Using SOGGA in VASP, we calculated the density and volume per atom of 14 crystals that contain tungsten, and the results are collected in the table below. The figure for mean atomic mass is no product of the calculations: the formula fixes it.

| crystal | structure | mean atomic mass (u) | density (g/cm³) | volume per atom (Å³) |
|---|---|---|---|---|
| V3W | Fm-3m | 84 | 10.3 | 13.560 |
| AlWSeS3 | Amm2 | 64 | 5.6 | 19.096 |
| Nb5Co4W | P4/mmm | 88 | 10.3 | 14.207 |
| AlWSe3S | Amm2 | 80 | 6.4 | 20.805 |
| WMo3 | Fm-3m | 118 | 12.8 | 15.353 |
| W3SiO8 | Immm | 59 | 9.7 | 10.101 |
| WO2 | rutile | 72 | 10.9 | 10.940 |
| WS3 | ReO3 type | 70 | 4.7 | 24.757 |
| Pt2WMo | P4/mmm | 167 | 18.7 | 14.879 |
| CuWO4 | P-1 | 52 | 7.9 | 10.929 |
| WS2O | P4/mmm | 66 | 5.4 | 20.471 |
| BaWMoO6 | P312 | 57 | 6.3 | 15.106 |
| BaW2O6 | P-31m | 67 | 7.3 | 15.195 |
| Nb3W | Fm-3m | 116 | 11.4 | 16.798 |

On the whole, crystals with a higher mean atomic mass also have a higher density, though the rule is not strict. The comparison of WS3 with CuWO4 goes against the trend. With 70 u to 52 u, WS3 has the higher mean atomic mass, but with 4.7 g/cm³ to 7.9 g/cm³, its density is the lower of the two. Because density is the mean atomic mass divided by the volume per atom, a looser packing can cancel out heavier atoms. That is what happens with WS3: its volume per atom is 24.757 Å³, against 10.929 Å³ for CuWO4, so it is the less dense crystal. A further exception comes from AlWSe3S and W3SiO8. The mean atomic mass of AlWSe3S is higher, 80 u compared with 59 u, but its density of 6.4 g/cm³ is lower than the 9.7 g/cm³ found for W3SiO8. Heavier atoms do not guarantee a denser crystal. AlWSe3S has them, yet its volume per atom, 20.805 Å³, is enough larger than that of W3SiO8, 10.101 Å³, to leave it the less dense of the two. For density, Pt2WMo sits at the upper end of the table with 18.7 g/cm³ and WS3 at the lower end with 4.7 g/cm³.